On the maximum zone-centre phonon frequency without LO shift, volume per atom and Fermi velocity of crystals of space group P6/mmm

The maximum zone-centre phonon frequency without LO shift, volume per atom and Fermi velocity of 13 crystals of space group P6/mmm were calculated with PBE by means of CP2K 2026.2. The values are reported in the table below. The mean atomic mass is included for comparison. It is obtained from the formula rather than from the calculations.

```
crystal  max. phonon at Γ, no LO shift (cm⁻¹)  mean atomic mass (u)  volume per atom (Å³)  mean Fermi velocity (×10⁵ m/s)
TaB2                                   799.08                 67.52                  9.14                            8.45
LaB2                                   594.67                 53.51                 13.93                            5.45
YB2                                    592.40                 36.84                 12.14                            6.08
LaSi2                                  370.49                 65.03                 21.87                            6.54
LaGa2                                  279.34                 92.79                 24.26                            5.16
HfP2                                   271.11                 80.15                 16.12                            7.50
Mo                                     193.97                 95.95                 16.12                            4.09
Nb                                     190.35                 92.91                 18.48                            4.59
Ta                                     147.76                180.95                 18.57                            4.48
Ag2Bi                                  118.61                141.57                 23.12                            8.38
LaHg2                                  108.89                180.03                 27.35                            5.13
Cd                                     108.48                112.41                 23.74                           12.75
Hg2Bi                                   55.56                203.39                 28.30                            9.15
```

Among the crystals listed, TaB2 has the highest maximum zone-centre phonon frequency without LO shift, at 799.08 cm⁻¹, whereas the lowest maximum zone-centre phonon frequency without LO shift, 55.56 cm⁻¹, belongs to Hg2Bi. Crystals with a higher maximum zone-centre phonon frequency without LO shift tend to have a lower mean atomic mass. The tendency does not hold for Ta and Cd. Here Ta has the higher maximum zone-centre phonon frequency without LO shift (147.76 cm⁻¹, against 108.48 cm⁻¹ for Cd), but its mean atomic mass, 180.95 u, is higher than the 112.41 u found for Cd.

Volumes obtained with PBE are usually slightly larger than the measured ones, so the densities come out slightly too low.